The table below lists the defect formation energy, maximum shift of a host atom and outward shift of the neighbours of 7 point defects in crystals that contain germanium. All values were calculated with PET-OMat-S in UPET 0.3.1.

```
crystal	crystal structure	defect	defect formation energy (eV)	max. shift of a host atom (Å)	mean outward shift of neighbours (Å)
CaBe2Ge2	P4/nmm	Ca-on-Ge antisite (5-fold site), cell of 30 atoms	3.27	0.65	0.505
SiGeSn2O8	I-4	Ge-on-Sn antisite (4-fold site), cell of 24 atoms	1.13	0.22	-0.159
Si6GeSn	P-42m	Si-on-Ge antisite, cell of 32 atoms	-0.03	0.04	-0.045
GeSiC2	R3m	Ge-on-C antisite (next to 1 Ge and 3 Si), cell of 28 atoms	2.99	0.27	0.271
GePb	zinc blende	Ge-on-Pb antisite, cell of 32 atoms	-0.72	0.22	-0.220
Ta2W2Si7Ge	Cm	Si vacancy (site 4 of 7), cell of 35 atoms	2.26	0.12	-0.002
Si5GeC4	Cm	Si vacancy (site 3 of 5), cell of 29 atoms	4.55	0.38	0.301
```

- The largest outward shift of the neighbours in the table belongs to the Ca-on-Ge antisite in CaBe2Ge2, with 0.505 Å. The smallest outward shift of the neighbours is that of the Ge-on-Pb antisite in GePb, with -0.220 Å.
- The table shows a tendency for the outward shift of the neighbours to increase along with the defect formation energy, such that crystals with a higher defect formation energy mostly have a larger outward shift of the neighbours.
- A counterexample is provided by the Ge-on-Sn antisite in SiGeSn2O8 and the Si-on-Ge antisite in Si6GeSn. With a defect formation energy of 1.13 eV, the Ge-on-Sn antisite in SiGeSn2O8 exceeds the -0.03 eV of the Si-on-Ge antisite in Si6GeSn in this respect, yet its outward shift of the neighbours is smaller: -0.159 Å, as opposed to -0.045 Å for the Si-on-Ge antisite in Si6GeSn.

All defects considered are neutral, with energies given relative to the pure elements as the source and sink of atoms.